Using SIESTA, optB88-vdW calculations were carried out for 17 films that contain oxygen. The table holds their calculated minimum direct gap and ionisation energy. The calculations used structures relaxed beforehand with PBE.

| crystal | crystal structure | film | minimum direct gap (eV) | ionisation energy (eV) |
|---|---|---|---|---|
| HfGeO4(100) | Cmmm | 6.6 Å | 1.402 | 8.21 |
| AlCuO2(11-20) | P6_3/mmc | 4.3 Å | 1.450 | 5.05 |
| ZnSnO3(001) | C2/m | 6.0 Å | 1.893 | 7.66 |
| BaLaGaO4(100) | I4mm | 9.9 Å | 1.962 | 4.39 |
| Li2Nb2SeO5(10-11) | – | 9 Å, Se at the surface | 2.079 | 6.70 |
| MgZnO2(010) | Cm | 6.6 Å | 2.257 | 5.74 |
| SiGeO4(100) | Cmmm | 12.3 Å | 2.303 | 8.19 |
| Li2Nb2SO5(10-11) | – | 9 Å, S at the surface | 2.443 | 6.89 |
| HfO2(100) | P4_2/nmc | 5.4 Å | 2.667 | 5.02 |
| Ta2O5(010) | Cmmm | 6.6 Å | 2.846 | 5.69 |
| HfTiO4(001) | C2/m | 19.5 Å | 2.963 | 8.36 |
| TiO2(010) | Pbca | 4.6 Å | 3.376 | 8.17 |
| ZrGeO4(001) | I4_1/a | 8.0 Å | 3.512 | 7.56 |
| LiNbO3(10-11) | – | 9 Å, O at the surface | 3.656 | 7.37 |
| SiO2(0001) | P3_121 | 9.2 Å | 3.688 | 8.62 |
| YNbO4(110) | C2/c | 4.8 Å | 3.806 | 6.31 |
| BaWO4(001) | I4_1/a | 6.5 Å | 4.542 | 6.71 |

Across the table, the ionisation energy ranged from 4.39 eV for BaLaGaO4(100) to 8.62 eV for SiO2(0001). Sorting by the minimum direct gap did not bring the ionisation energy into any clear order here. The 3 crystals that contain germanium had a mean ionisation energy of 7.99 eV. The others had a mean of 6.62 eV.